# Summary of static permittivity, lattice parameter b and band gap in crystals of space group Pm that contain nitrogen

Using VASP with PBE, we computed the static permittivity, lattice parameter b and band gap of 10 crystals of space group Pm that contain nitrogen. The table summarizes the results.

```
crystal     static relative permittivity  b (Å)  band gap (eV)
Al7GaN8                              9.0   3.14           3.69
Al7InN8                              9.3   3.18           2.52
ScAl7N8                              9.5   3.17           3.83
GaAlN2                               9.7   3.17           2.74
Ga3AlN4                             10.3   3.20           2.22
Si3Ge2SnN8                          10.4   3.07           2.35
AlGaB2N4                            10.9   2.89           3.83
ScAlGaInN4                          12.1   3.34           1.90
YGa3N4                              12.9   3.37           1.16
ScAlB2N4                            15.4   2.77           1.87
```

Of all entries, ScAlB2N4 has the highest static permittivity, at 15.4, and Al7GaN8 the lowest, at 9.0. Broadly, a higher static permittivity goes with a smaller band gap in this set. Despite a static permittivity of 10.9, higher than the 9.3 of Al7InN8, AlGaB2N4 has a band gap of 3.83 eV, which is larger than the 2.52 eV of Al7InN8. For the 3 crystals that contain scandium, the mean static permittivity is 12.3, compared with 10.4 for all other entries. With PBE, calculated band gaps tend to fall below the measured values.